### Calculated work function and density of states near the Fermi level for films with (010) faces that contain nitrogen

I ran r2SCAN calculations in VASP for 10 films with (010) faces that contain nitrogen and collected their work function and density of states near the Fermi level in the table below. Structure relaxation was done earlier, with PBEsol.

| crystal | crystal structure | film | work function (eV) | DOS within 0.2 eV of the Fermi level (states/eV per atom) |
|---|---|---|---|---|
| ZrHfTiN3(010) | Imm2 | 6.7 Å | 2.246 | 0.358 |
| Ta3CN2(010) | Imm2 | 13.5 Å | 4.682 | 0.329 |
| Zr2VCN2(010) | Imm2 | 6.7 Å | 2.893 | 0.221 |
| Zr3CN2(010) | Immm | 4.6 Å | 2.235 | 0.453 |
| ZrHf3CN(010) | Amm2 | 11.3 Å | 3.476 | 0.646 |
| ZrTiN2(010) | Pmmn | 4.4 Å | 2.564 | 0.480 |
| Zr2Ti2CrN5(010) | Immm | 6.5 Å | 2.956 | 0.329 |
| Ti2CN(010) | Pmmn | 6.4 Å | 3.326 | 0.282 |
| Zr5HfN6(010) | C2/m | 14.5 Å | 2.728 | 0.356 |
| ZrTaN2(010) | C2/m | 4.6 Å | 3.894 | 0.637 |

There is no clear tendency linking work function and density of states near the Fermi level among these entries. The density of states near the Fermi level ranges from 0.221 states/eV per atom for Zr2VCN2(010) to 0.646 states/eV per atom for ZrHf3CN(010).